Crystals of four elements: transverse speed of sound, shear modulus and formation energy

The table below lists the transverse speed of sound, shear modulus and formation energy of 7 crystals of four elements. All values were calculated with r2SCAN in the unnamed plane-wave code.

```
crystal	structure	transverse speed of sound (km/s)	shear modulus (GPa)	formation energy (eV/atom)
KNaAl2Te4	I422	1.8	13.1	-0.888
YSc3Pt4Bi4	P-43m	2.1	47.4	-1.088
TaAlNiRu	P4mm	2.4	62.8	-0.479
Sc2Ga4FeGe2	I4/mmm	2.8	49.0	-0.442
La4ZrHf3O14	R-3m	3.5	93.2	-3.838
La2ZrHfO7	Imma	3.6	91.9	-3.827
ZnAlGaO4	Imma	4.2	98.0	-2.447
```

On the whole, the shear modulus tends to be higher where the transverse speed of sound is higher. Sc2Ga4FeGe2 departs from this tendency: its transverse speed of sound is higher than that of TaAlNiRu (2.8 km/s against 2.4 km/s), yet its shear modulus is lower (49.0 GPa against 62.8 GPa). Among these crystals, the transverse speed of sound is highest for ZnAlGaO4 (4.2 km/s) and lowest for KNaAl2Te4 (1.8 km/s). A mean transverse speed of sound of 3.8 km/s is found for the 3 crystals that contain oxygen, while the other crystals have a mean of 2.3 km/s.